Below are 7 films that contain nickel. For each, work function, surface energy and maximum atomic spin moment were computed with PBE in VASP 6.6.1.

| crystal | crystal structure | film | work function (eV) | surface energy (J/m²) | max. spin moment of an atom (μB) |
|---|---|---|---|---|---|
| NiAu2Pd(110) | P4/mmm | 4.1 Å | 5.31 | 1.254 | 0.76 |
| NiPt(100) | C2/m | 17.4 Å | 5.39 | 1.640 | 0.82 |
| CoNiCu(010) | Imm2 | 9.0 Å | 4.74 | 2.005 | 1.87 |
| Fe5Ni(100) | Cmmm | 8.1 Å | 4.70 | 2.213 | 2.82 |
| FeCoNi(11-20) | P3m1 | 5.0 Å | 4.29 | 2.247 | 2.94 |
| Fe2Ni9Pt(0001) | P-3m1 | 6.2 Å | 5.05 | 2.092 | 3.08 |
| MnFeNi2(110) | P4/mmm | 5.6 Å | 4.42 | 1.980 | 3.87 |

- Sort the rows by work function, and the maximum atomic spin moment mostly falls.
- Exceptions exist. Take Fe2Ni9Pt(0001): its work function, 5.05 eV, is larger than that of Fe5Ni(100), 4.70 eV. Yet its maximum atomic spin moment, 3.08 μB, is larger than that of Fe5Ni(100), 2.82 μB.
- The 4 crystals that contain iron have a mean maximum atomic spin moment of 3.18 μB. The others average 1.15 μB.